**Table of maximum gap near the Fermi level, outward shift of the neighbours and maximum shift of a host atom for nitrogen vacancies**

This table covers 13 nitrogen vacancies. Their maximum gap near the Fermi level, outward shift of the neighbours and maximum shift of a host atom were obtained from calculations with r2SCAN in the unnamed code.

```
crystal	crystal structure	defect	max. gap near the Fermi level (eV)	mean outward shift of neighbours (Å)	max. shift of a host atom (Å)
InAlN2	I-42d	N vacancy, cell of 31 atoms	1.88	0.19	0.197
NaScNCl	R3m	N vacancy, cell of 51 atoms	1.75	0.11	0.116
Th2SeN2	I4/mmm	N vacancy, cell of 24 atoms	1.50	0.09	0.091
Sc3InN4	I4/mmm	N vacancy (next to 1 In and 5 Sc), cell of 39 atoms	0.80	0.06	0.317
ScGaN2	R-3m	N vacancy, cell of 27 atoms	1.09	0.05	0.053
Y3Al2GaIn2N8	Cm	N vacancy (next to 2 Al, 1 Ga and 3 Y), cell of 31 atoms	0.80	0.05	0.269
BN	wurtzite	N vacancy, cell of 47 atoms	3.54	0.02	0.108
AlIn7N8	Cm	N vacancy (site 1 of 6), cell of 31 atoms	1.16	0.02	0.454
ZnAl6SiN8	Pm	N vacancy (site 5 of 6), cell of 31 atoms	2.22	0.00	0.105
GaInN2	P-4m2	N vacancy, −0.5% biaxial strain in the (001) plane, cell of 31 atoms	1.70	0.00	0.210
SiGe5N8	I-4	N vacancy (next to 3 Ge), cell of 27 atoms	0.68	-0.10	0.199
AlIn2N3	Cm	N vacancy (site 4 of 6), cell of 23 atoms	1.48	-0.11	0.164
SrN6	Fddd	N vacancy (2-fold site), cell of 55 atoms	3.57	-0.59	0.598
```

No consistent trend connects the maximum gap near the Fermi level with the maximum shift of a host atom in this table. Of all entries, the largest maximum gap near the Fermi level belongs to the N vacancy in SrN6 (3.57 eV) and the smallest maximum gap near the Fermi level to the N vacancy in SiGe5N8 (0.68 eV).